Mean nearest-neighbour distance and work function of films with (111) faces

Entries: 13 films with (111) faces. For each, mean nearest-neighbour distance and work function as calculated with PBE (VASP 6.6.1).

| crystal | crystal structure | film | mean nearest-neighbour distance (Å) | work function (eV) |
|---|---|---|---|---|
| Co(111) | fcc | 6.1 Å | 2.46 | 4.97 |
| Cd3Ag3Au2(111) | – | 10 Å, Cd at the surface | 2.93 | 4.22 |
| AuBi2(111) | fluorite | 8.2 Å | 3.04 | 3.99 |
| Sr2In7(111) | – | 10 Å, Sr at the surface | 3.22 | 2.44 |
| AgAuBi(111) | – | 8 Å, Ag at the surface | 2.92 | 4.56 |
| PdPt3(111) | Cu3Au type | 11.4 Å | 2.78 | 5.55 |
| Pd3Sn(111) | Cu3Au type | 9.3 Å | 2.82 | 4.72 |
| In3Sn(111) | – | 9 Å, Sn at the surface | 3.13 | 4.16 |
| Cu(111) | fcc | 16.8 Å | 2.56 | 4.75 |
| Al(111) | fcc | 14.0 Å | 2.86 | 4.01 |
| TeS3(111) | Im-3m | 8.0 Å | 2.47 | 5.91 |
| YIn3(111) | Cu3Au type | 8.1 Å | 3.22 | 3.88 |
| CoRh(111) | – | 8 Å, Rh at the surface | 2.50 | 5.17 |

Crystals with a larger mean nearest-neighbour distance mostly have a smaller work function. Cd3Ag3Au2(111) and Al(111) go against the trend. Mean nearest-neighbour distance: 2.93 Å and 2.86 Å. Work function: 4.22 eV and 4.01 eV, so the work function of Cd3Ag3Au2(111) is larger.